## Computed change in volume per atom, distance to the site's neighbours and density of states near the Fermi level for tantalum-doped crystals

For 11 tantalum-doped crystals, the change in volume per atom, distance to the site's neighbours and density of states near the Fermi level were calculated with r2SCAN+rVV10 in the unnamed plane-wave code. The values are collected in the following table.

```
crystal    crystal structure                                                              defect  change in volume (%)  mean distance to neighbours (Å)  DOS within 0.4 eV of the Fermi level (states/eV per atom)
ZrHfH4                  Imma                                          Ta-doped, cell of 24 atoms                -2.295                             1.97                                                      0.245
Sc4InN3             P6_3/mmc                                          Ta-doped, cell of 48 atoms                -0.690                             2.09                                                      0.245
Zr2NbMoN4               Pmm2                                          Ta-doped, cell of 32 atoms                -0.054                             2.23                                                      0.370
HfNbS4                 P-3m1                                          Ta-doped, cell of 24 atoms                -0.024                             2.48                                                      0.332
TiNb2Mo3              P4/mmm                                          Ta-doped, cell of 24 atoms                -0.003                             2.77                                                      1.018
NbWSe4                 P-6m2                                          Ta-doped, cell of 24 atoms                 0.104                             2.58                                                      0.356
NbWS4                  P-6m2                                          Ta-doped, cell of 24 atoms                 0.149                             2.44                                                      0.310
Nb2W                   P-3m1  Ta-doped, +1% biaxial strain in the (0001) plane, cell of 27 atoms                 0.307                             2.85                                                      0.898
WB2                 P6_3/mmc                                          Ta-doped, cell of 48 atoms                 0.340                             2.35                                                      0.249
Rh3W                P6_3/mmc                                          Ta-doped, cell of 24 atoms                 0.422                             2.72                                                      0.648
NiSi2               fluorite                                          Ta-doped, cell of 24 atoms                 4.660                             2.51                                                      0.337
```

Crystals with a higher density of states near the Fermi level tend to have a larger distance to the site's neighbours as well. One counterexample is Ta-doped Zr2NbMoN4, whose density of states near the Fermi level of 0.370 states/eV per atom is higher than that of Ta-doped HfNbS4 (0.332 states/eV per atom). Its distance to the site's neighbours of 2.23 Å is nevertheless smaller than the 2.48 Å found for Ta-doped HfNbS4.